## Films with (11-20) faces that contain phosphorus: calculated work function, mean nearest-neighbour distance and surface energy

We calculated the work function, mean nearest-neighbour distance and surface energy of 13 films with (11-20) faces that contain phosphorus at the PBEsol level with GPAW 26.7.0. The values are listed in the table below.

```json
[
  {"crystal": "BaZrPI(11-20)", "crystal structure": "R3m", "film": "6.1 Å", "work function (eV)": 2.5, "mean nearest-neighbour distance (Å)": 2.77, "surface energy (J/m²)": 0.587},
  {"crystal": "SrZrPI(11-20)", "crystal structure": "R3m", "film": "4.0 Å", "work function (eV)": 2.8, "mean nearest-neighbour distance (Å)": 2.71, "surface energy (J/m²)": 0.748},
  {"crystal": "In2AsP(11-20)", "crystal structure": "R-3m", "film": "5.9 Å", "work function (eV)": 4.6, "mean nearest-neighbour distance (Å)": 2.70, "surface energy (J/m²)": 0.812},
  {"crystal": "InSb2P3(11-20)", "crystal structure": "P-6m2", "film": "6.9 Å", "work function (eV)": 4.5, "mean nearest-neighbour distance (Å)": 2.50, "surface energy (J/m²)": 0.279},
  {"crystal": "TaP(11-20)", "crystal structure": "WC type", "film": "8.2 Å", "work function (eV)": 4.3, "mean nearest-neighbour distance (Å)": 2.48, "surface energy (J/m²)": 2.843},
  {"crystal": "ScAl2P3(11-20)", "crystal structure": "P-6m2", "film": "7.2 Å", "work function (eV)": 4.9, "mean nearest-neighbour distance (Å)": 2.42, "surface energy (J/m²)": 1.087},
  {"crystal": "WP(11-20)", "crystal structure": "WC type", "film": "8.0 Å", "work function (eV)": 4.7, "mean nearest-neighbour distance (Å)": 2.42, "surface energy (J/m²)": 2.682},
  {"crystal": "TiP(11-20)", "crystal structure": "P6_3/mmc", "film": "8.6 Å", "work function (eV)": 4.3, "mean nearest-neighbour distance (Å)": 2.38, "surface energy (J/m²)": 1.961},
  {"crystal": "AlGeP(11-20)", "crystal structure": "P3m1", "film": "5.9 Å", "work function (eV)": 5.1, "mean nearest-neighbour distance (Å)": 2.36, "surface energy (J/m²)": 1.028},
  {"crystal": "Ga2AsP(11-20)", "crystal structure": "R3m", "film": "6.0 Å", "work function (eV)": 4.9, "mean nearest-neighbour distance (Å)": 2.36, "surface energy (J/m²)": 0.848},
  {"crystal": "InBAsP(11-20)", "crystal structure": "P3m1", "film": "5.6 Å", "work function (eV)": 5.0, "mean nearest-neighbour distance (Å)": 2.10, "surface energy (J/m²)": 0.455},
  {"crystal": "B3AsP2(11-20)", "crystal structure": "P3m1", "film": "4.9 Å", "work function (eV)": 5.7, "mean nearest-neighbour distance (Å)": 1.94, "surface energy (J/m²)": 1.985},
  {"crystal": "B2PN(11-20)", "crystal structure": "R3m", "film": "4.3 Å", "work function (eV)": 5.5, "mean nearest-neighbour distance (Å)": 1.61, "surface energy (J/m²)": 1.107}
]
```

There is a general tendency for the mean nearest-neighbour distance to decrease as the work function increases. In2AsP(11-20) and TiP(11-20) provide a counterexample. The work function of In2AsP(11-20) is larger (4.6 eV against 4.3 eV), but the mean nearest-neighbour distance of In2AsP(11-20) is larger (2.70 Å against 2.38 Å). Averaged over the 3 crystals that contain boron, the work function is 5.4 eV. For the other crystals the average is 4.3 eV. The work function ranges from 2.5 eV for BaZrPI(11-20) to 5.7 eV for B3AsP2(11-20).